Transverse speed of sound, shear modulus and mean nearest-neighbour distance of crystals of three elements

The table lists the transverse speed of sound, shear modulus and mean nearest-neighbour distance of 15 crystals of three elements, all calculated with PET-OMat-S in UPET.

| crystal | transverse speed of sound (km/s) | shear modulus (GPa) | mean nearest-neighbour distance (Å) |
|---|---|---|---|
| ScTaC2 (R-3m) | 4.419 | 172 | 2.25 |
| CoIr3W2 (R-3m) | 2.941 | 163 | 2.56 |
| ZrHfN2 (P4/nmm) | 3.568 | 132 | 2.25 |
| NiIrRu2 (P-6m2) | 3.024 | 128 | 2.60 |
| Fe3GeC (Pm-3m) | 3.736 | 113 | 2.02 |
| SrTiO3 (cubic perovskite) | 4.650 | 107 | 2.13 |
| FeNi3B2 (Fmm2) | 3.497 | 97 | 2.13 |
| VCo4Mo (C2/m) | 3.156 | 90 | 2.51 |
| FeCoNi2 (Cmmm) | 3.133 | 86 | 2.47 |
| Al2CoCu (R3m) | 3.010 | 50 | 2.49 |
| Ga3As2P (I-4m2) | 2.924 | 40 | 2.45 |
| Ni2HgSi (P4/mmm) | 1.917 | 39 | 2.50 |
| VRuSb (half-Heusler) | 2.149 | 38 | 2.62 |
| LiCu2H6 (P321) | 3.067 | 34 | 1.72 |
| ZnCd7Te8 (P3m1) | 1.559 | 13 | 2.83 |

At the top of the range in mean nearest-neighbour distance stands ZnCd7Te8 with 2.83 Å. At the bottom stands LiCu2H6 with 1.72 Å. The table shows a tendency for the mean nearest-neighbour distance to decrease as the transverse speed of sound increases. One exception involves ScTaC2 and LiCu2H6. Although ScTaC2 has the higher transverse speed of sound, with 4.419 km/s against 3.067 km/s, its mean nearest-neighbour distance of 2.25 Å is larger than that of LiCu2H6, 1.72 Å. Another pair runs against the tendency. Although VCo4Mo shows the higher transverse speed of sound (3.156 km/s, compared with 2.924 km/s for Ga3As2P), its mean nearest-neighbour distance of 2.51 Å is larger than that of Ga3As2P (2.45 Å).